Crystals of space group I4/m: effective hole mass, volume per atom and band gap

The table lists effective hole mass, volume per atom and band gap for 6 crystals of space group I4/m, calculated with r2SCAN+D3(BJ) in the unnamed code. The mean atomic mass in the table comes from the formula of each crystal rather than from the calculations.

\begin{tabular}{lrrrr}
\hline
crystal & hole mass (mₑ) & mean atomic mass (u) & volume per atom (Å³) & band gap (eV) \\
\hline
Sr5TeSe4 & 0.452 & 88 & 31.66 & 2.5 \\
NbBr5 & 2.016 & 82 & 30.94 & 1.3 \\
Sr4CaO5 & 0.901 & 47 & 16.30 & 3.9 \\
Ca2TaSbO6 & 0.369 & 48 & 13.48 & 1.8 \\
ZnGa2SiO6 & 1.739 & 33 & 10.12 & 1.5 \\
ZnAl2SiO6 & 1.713 & 24 & 10.03 & 2.6 \\
\hline
\end{tabular}

Crystals with a larger volume per atom tend to have a higher mean atomic mass as well, though not in every case. A departure from this pattern is seen for Sr4CaO5 and Ca2TaSbO6. Their volumes per atom are 16.30 Å³ and 13.48 Å³, so Sr4CaO5 has the larger volume per atom, but the mean atomic masses are 47 u and 48 u, so the mean atomic mass of Sr4CaO5 is lower. In volume per atom, the table spans from ZnAl2SiO6, at 10.03 Å³, up to Sr5TeSe4, at 31.66 Å³.